We calculated the band gap and effective electron mass of 11 crystals of space group C2/c with r2SCAN, using GPAW, and list them in the following table. The mean atomic mass was obtained from the formula of each crystal, not calculated.

\begin{tabular}{lrrr}
\hline
crystal & band gap (eV) & mean atomic mass (u) & electron mass (mₑ) \\
\hline
BiO2 & 1.64 & 80.3 & 0.707 \\
Li7TaAs4 & 1.87 & 44.1 & 0.710 \\
Na2PbO2 & 2.21 & 57.0 & 0.696 \\
Si2GeO6 & 4.47 & 25.0 & 0.526 \\
Cu2PbO2 & 0.84 & 73.3 & 0.413 \\
GeO2 & 4.31 & 34.9 & 0.453 \\
MgTi2ZnO6 & 3.98 & 28.1 & 2.518 \\
K2CO3 & 4.65 & 23.0 & 0.590 \\
CO2 & 7.76 & 14.7 & 0.977 \\
Si2SnO6 & 4.14 & 30.1 & 0.494 \\
VPO5 & 1.48 & 23.1 & 0.996 \\
\hline
\end{tabular}

Across the table, a larger band gap generally occurs with a lower mean atomic mass. GeO2 runs against this trend: its band gap is larger than that of VPO5 (4.31 eV against 1.48 eV), yet its mean atomic mass is higher (34.9 u against 23.1 u). Cu2PbO2 sits at the bottom of the band gap range with 0.84 eV, and CO2 at the top with 7.76 eV.